To get a feel for how such data can be read, we start from a table of 9 crystals that contain aluminium. Their volume per atom and minimum direct gap were calculated with rSCAN in VASP 6.6.1. One column needs no calculation at all: the mean atomic mass comes straight from the formula of each crystal.

| crystal | structure | mean atomic mass (u) | volume per atom (Å³) | minimum direct gap (eV) |
|---|---|---|---|---|
| AlBN2 | Cm | 16.45 | 8.07 | 5.148 |
| AlPO4 | P3_221 | 20.33 | 12.88 | 6.610 |
| Sc3Al2BN6 | P3m1 | 23.64 | 11.72 | 3.040 |
| AlP | wurtzite | 28.98 | 20.44 | 2.904 |
| AlGa2P3 | Imm2 | 43.23 | 20.29 | 2.290 |
| Al3InSbP3 | Pmm2 | 51.31 | 23.73 | 1.236 |
| AlInAs2 | R3m | 72.91 | 25.53 | 1.023 |
| AlSb | wurtzite | 74.37 | 29.54 | 1.352 |
| AlGa2Sb3 | I-4m2 | 88.62 | 29.13 | 0.721 |

Reading down the column, we find that the minimum direct gap is largest for AlPO4, at 6.610 eV, and smallest for AlGa2Sb3, at 0.721 eV. As a rule of thumb for this table, a higher mean atomic mass mostly comes with a smaller minimum direct gap, even if not every pair of crystals follows it.

An exception can be found in AlPO4 and AlBN2. With 20.33 u, AlPO4 has a higher mean atomic mass than AlBN2 with 16.45 u, yet its minimum direct gap (6.610 eV) is larger than the minimum direct gap of AlBN2 (5.148 eV). It can also help to split the table into groups. The 3 crystals that contain antimony have a mean minimum direct gap of 1.103 eV, while the rest have a mean of 3.502 eV.